Table of calculated work function and density of states near the Fermi level for films with (100) faces

For 13 films with (100) faces, the work function and density of states near the Fermi level were calculated with LDA using SIESTA. The results are collected in the following table. The geometries were taken from an earlier relaxation carried out with PBE.

```
crystal        crystal structure    film  work function (eV)  DOS within 0.2 eV of the Fermi level (states/eV per atom)
CoRuSi2(100)                P2_1  13.8 Å                4.60                                                       0.59
TaMoN(100)                P4/nmm   7.7 Å                3.85                                                       0.65
NiCu2(100)                  C2/m   7.6 Å                4.32                                                       1.04
VO2(100)                P4_2/mnm   9.2 Å                5.94                                                       0.46
Mo2AsP(100)               Pmn2_1   8.3 Å                4.48                                                       0.78
Ga5Mo2(100)               P4/mbm  13.7 Å                4.52                                                       0.56
Ba2Sb(100)                I4/mmm   7.9 Å                1.54                                                       0.63
Ni2Au(100)                  C2/m   6.5 Å                5.32                                                       1.69
CoIrRu2(100)              I4/mmm   5.6 Å                5.10                                                       1.75
IrO2(100)                 rutile   4.5 Å                6.20                                                       0.94
ScZr3Si4(100)               Imm2   9.5 Å                3.76                                                       0.71
Mn2GaSi(100)              Pmn2_1   5.8 Å                4.63                                                       0.64
MoSiGe(100)               Pmn2_1   3.4 Å                4.56                                                       0.59
```

- The density of states near the Fermi level ranges from 0.46 states/eV per atom for VO2(100) to 1.75 states/eV per atom for CoIrRu2(100).
- No clear relation between the density of states near the Fermi level and the work function can be seen in this table.
- Ba2Sb(100) and Mn2GaSi(100) differ little in density of states near the Fermi level, with 0.63 states/eV per atom and 0.64 states/eV per atom respectively, but considerably in work function, with 1.54 eV and 4.63 eV.